### Distance to the site's neighbours and change in volume per atom of germanium-doped crystals that contain oxygen

The distance to the site's neighbours and change in volume per atom in this table come from CHGNet 0.3.0 calculations in the chgnet package and cover 12 germanium-doped crystals that contain oxygen.

```
crystal      crystal structure                      defect  mean distance to neighbours (Å)  change in volume (%)
In3BiO6                     R3  Ge-doped, cell of 30 atoms                            1.991                 -2.08
ScAl2GaO6                   R3  Ge-doped, cell of 40 atoms                            1.983                 -0.77
YAlO3                      R32  Ge-doped, cell of 40 atoms                            1.978                  1.04
GaIn3O6                     R3  Ge-doped, cell of 40 atoms                            1.965                 -0.05
AlGaIn2O6                   R3  Ge-doped, cell of 40 atoms                            1.964                 -0.44
ScAlO3                     R3c  Ge-doped, cell of 40 atoms                            1.949                  0.60
AlInO3                     R3c  Ge-doped, cell of 40 atoms                            1.946                  0.21
TaNb3Al4O16               Immm  Ge-doped, cell of 24 atoms                            1.939                  0.74
Ba3SiO5                 I4/mcm  Ge-doped, cell of 72 atoms                            1.781                  0.60
SrRuP2O8                  C2/m  Ge-doped, cell of 36 atoms                            1.776                  1.08
LaNbSi2O8                I-4m2  Ge-doped, cell of 48 atoms                            1.754                  0.97
AlPO4                      I-4  Ge-doped, cell of 30 atoms                            1.754                  3.42
```

Sorting by distance to the site's neighbours puts the crystals roughly, but not exactly, in order of falling change in volume per atom. One case against the trend: for Ge-doped YAlO3 the distance to the site's neighbours is 1.978 Å and the change in volume per atom is 1.04 %, for Ge-doped AlInO3 the distance to the site's neighbours is 1.946 Å and the change in volume per atom is 0.21 %. The larger distance to the site's neighbours here comes with the larger change in volume per atom. The 4 crystals that contain indium have a mean distance to the site's neighbours of 1.966 Å. The others average 1.864 Å.